### Table of mean nearest-neighbour distance and formation energy for crystals of three elements

We calculated the mean nearest-neighbour distance and formation energy of 9 crystals of three elements. The method was r2SCAN. The program was GPAW. The results are collected in the table below. The column with the mean atomic mass needs no calculation. You can get it from the formula alone.

| crystal | mean atomic mass (u) | mean nearest-neighbour distance (Å) | formation energy (eV/atom) |
|---|---|---|---|
| Nb2MoB6 (R-3m) | 38.5 | 1.9697 | -0.592 |
| Ti5NbN6 (P-3m1) | 34.7 | 2.1249 | -1.792 |
| Co2RuSi6 (P-3m1) | 43.0 | 2.2936 | -0.343 |
| Ni2PtSi6 (I4/mmm) | 53.4 | 2.3665 | -0.340 |
| Ga3Sb2As (I-4m2) | 87.9 | 2.5712 | -0.287 |
| TiSiGe (Fdd2) | 49.5 | 2.5776 | -0.439 |
| ZnSnSe2 (P-4m2) | 85.5 | 2.5866 | -0.396 |
| CuAgI2 (I4/mcm) | 106.3 | 2.9759 | 0.047 |
| CsCdBr3 (cubic perovskite) | 97.0 | 3.0006 | -1.594 |

The mean nearest-neighbour distance is largest for CsCdBr3. Its value is 3.0006 Å. The mean nearest-neighbour distance is smallest for Nb2MoB6. Its value is 1.9697 Å. The mean atomic mass and the mean nearest-neighbour distance tend to move together. Where the mean atomic mass is higher, the mean nearest-neighbour distance is usually larger too. A few crystals may not follow this. The trend has exceptions, and Nb2MoB6 and Ti5NbN6 are one example. Nb2MoB6 has a higher mean atomic mass than Ti5NbN6 (38.5 u versus 34.7 u). Still, the mean nearest-neighbour distance of Nb2MoB6 is smaller (1.9697 Å versus 2.1249 Å).